Using r2SCAN as implemented in the unnamed code, we computed the defect formation energy and maximum shift of a host atom of 11 hydrogen interstitials, and the table shows them side by side.

\begin{tabular}{lrrrr}
\hline
crystal & crystal structure & defect & defect formation energy (eV) & max. shift of a host atom (Å) \\
\hline
Al2O3 & R-3 & H interstitial, cell of 71 atoms & 5.020 & 0.3 \\
SrHfO3 & Pnma & H interstitial, cell of 41 atoms & 3.300 & 0.2 \\
ThSeO & P4/nmm & H interstitial, cell of 25 atoms & 2.213 & 0.0 \\
Li2S & antifluorite & H interstitial, cell of 49 atoms & 2.123 & 0.0 \\
NiSi & P2\_13 & H interstitial, cell of 33 atoms & 1.716 & 0.1 \\
CrMo3N4 & P-6m2 & H interstitial, cell of 33 atoms & 1.597 & 0.1 \\
W4Si7Ge & Amm2 & H interstitial, cell of 37 atoms & 1.554 & 0.1 \\
Pt & fcc & H interstitial, cell of 28 atoms & 0.725 & 0.0 \\
Ga3In5Ir4 & P-43m & H interstitial, cell of 49 atoms & 0.263 & 0.1 \\
Al4PN3 & P-43m & H interstitial, cell of 65 atoms & 0.092 & 0.8 \\
TaW2Mo2C5 & P3m1 & H interstitial, cell of 41 atoms & -0.075 & 0.0 \\
\hline
\end{tabular}

No clear link between maximum shift of a host atom and defect formation energy emerges from these rows. Each defect is neutral, and any atom added or removed is taken from or given to the pure element.